## Table of minimum direct gap, effective hole mass and effective electron mass for crystals of space group P-42m

For 6 crystals of space group P-42m, the minimum direct gap, effective hole mass and effective electron mass below were calculated with PBEsol in GPAW 26.7.0.

| crystal | minimum direct gap (eV) | hole mass (mₑ) | electron mass (mₑ) |
|---|---|---|---|
| Al2GaInSb4 | 0.484 | 0.1 | 0.1 |
| Cu8SO3 | 0.680 | 0.3 | 0.3 |
| Ag2HgI4 | 1.022 | 0.5 | 0.2 |
| Al2GaBAs4 | 0.936 | 0.2 | 0.2 |
| Li2HgI4 | 1.597 | 0.6 | 0.2 |
| Cd4TeSe2S | 0.446 | 0.2 | 0.1 |

Li2HgI4 has the largest minimum direct gap in the table (1.597 eV), and Cd4TeSe2S has the smallest (0.446 eV). The effective hole mass tends to be larger where the minimum direct gap is larger. Al2GaInSb4 runs against this: its minimum direct gap is larger than that of Cd4TeSe2S (0.484 eV against 0.446 eV), but its effective hole mass is smaller (0.1 mₑ against 0.2 mₑ).